For 19 crystals of three elements, the table gives the density and effective hole mass as calculated with LDA in CP2K 2026.2.

```
crystal           density (g/cm³)  hole mass (mₑ)
Na8Se3O (Pm-3m)             2.813           1.174
Zn3Se2S (P3m1)              5.149           0.247
AlGaS3 (R32)                3.729           0.575
In4Se3S (P3m1)              5.474           0.118
KAgBr2 (P4/mmm)             4.795           0.623
Al3As2P (I-4m2)             3.366           0.273
ScInO3 (C2/m)               5.619           2.664
SiPbC2 (P3m1)               8.060           0.435
YAlN2 (P-6m2)               4.423           0.263
Al3AsP2 (Cc)                2.907           0.310
ZrSi3O8 (Cmmm)              4.753           1.676
Al8As5P3 (Pm)               3.311           0.289
AlBiO3 (I4/mcm)             8.977           1.440
BiSbO4 (Cmmm)               7.667           0.685
CaZnO2 (Cmmm)               3.913           3.639
CaCd2P2 (P-3m1)             5.126           0.163
HgPbTe2 (P6_3mc)            7.154           0.378
MgSiO3 (Pnma)               4.145           1.413
ZrSnO3 (P4mm)               6.175           0.481
```

Across the table, the effective hole mass does not follow the density in any clear way.